Calculated electron affinity, minimum direct gap and ionisation energy of films that contain chlorine

For 10 films that contain chlorine, the electron affinity, minimum direct gap and ionisation energy were calculated with HSE06@PBE, using GPAW. The results are given in the table below. Prior to the calculations, each crystal structure had been relaxed with PBEsol.

\begin{tabular}{lrrrrr}
\hline
crystal & crystal structure & film & electron affinity (eV) & minimum direct gap (eV) & ionisation energy (eV) \\
\hline
K3S2Cl3O7(010) & – & 8 Å, S at the surface & 2.3 & 4.7 & 6.98 \\
K4NaCl5(001) & I4/m & 9.2 Å & 1.0 & 6.2 & 7.28 \\
PbCl2(100) & Pnma & 11.3 Å & 2.6 & 3.9 & 6.51 \\
Mg3H2Cl4(100) & I4/mmm & 3.6 Å & 2.9 & 5.4 & 8.37 \\
AgCl(001) & rock salt & 10.9 Å & 4.0 & 3.8 & 6.55 \\
PbClF(100) & P4/nmm & 6.1 Å & 2.6 & 4.5 & 6.97 \\
Na2MgCl4(100) & Pbam & 10.3 Å & 2.6 & 5.2 & 7.80 \\
NaLiCl2(11-20) & R-3m & 9.4 Å & 1.5 & 5.9 & 7.37 \\
BaSrCl4(101) & P4/mmm & 12.3 Å & 1.6 & 6.5 & 8.12 \\
LiCl(110) & rock salt & 16.1 Å & 1.3 & 6.4 & 7.67 \\
\hline
\end{tabular}

Of all crystals listed, AgCl(001) has the largest electron affinity (4.0 eV), while K4NaCl5(001) has the smallest (1.0 eV). As a general tendency, the minimum direct gap is smaller where the electron affinity is larger. An exception is found in Mg3H2Cl4(100) and K3S2Cl3O7(010): although the electron affinity of Mg3H2Cl4(100) is larger (2.9 eV against 2.3 eV), its minimum direct gap is larger than that of K3S2Cl3O7(010) (5.4 eV against 4.7 eV). Among the crystals listed, 3 contain sodium. Their mean electron affinity is 1.7 eV, compared with 2.5 eV for the rest.